### Computed density of states near the Fermi level and work function for single layers

For 8 single layers, the density of states near the Fermi level and work function were calculated with PW91 in GPAW. The values are collected in the following table. Before these calculations, all structures were relaxed with PBEsol.

| crystal | DOS within 0.2 eV of the Fermi level (states/eV per atom) | work function (eV) |
|---|---|---|
| ReMoS4 | 0.5 | 4.53 |
| Hf3TaSe8 | 0.3 | 5.01 |
| Hf3NbSe8 | 0.4 | 5.14 |
| TaSnSe4 | 0.3 | 5.24 |
| TiSeS | 0.2 | 5.53 |
| TiTaSe2S2 | 0.8 | 5.69 |
| HfSnSe4 | 0.2 | 5.82 |
| NbMoS4 | 0.5 | 6.06 |

The values in the table reveal no clear connection between density of states near the Fermi level and work function. Of all entries, NbMoS4 shows the largest work function and ReMoS4 the smallest, with values of 6.06 eV and 4.53 eV.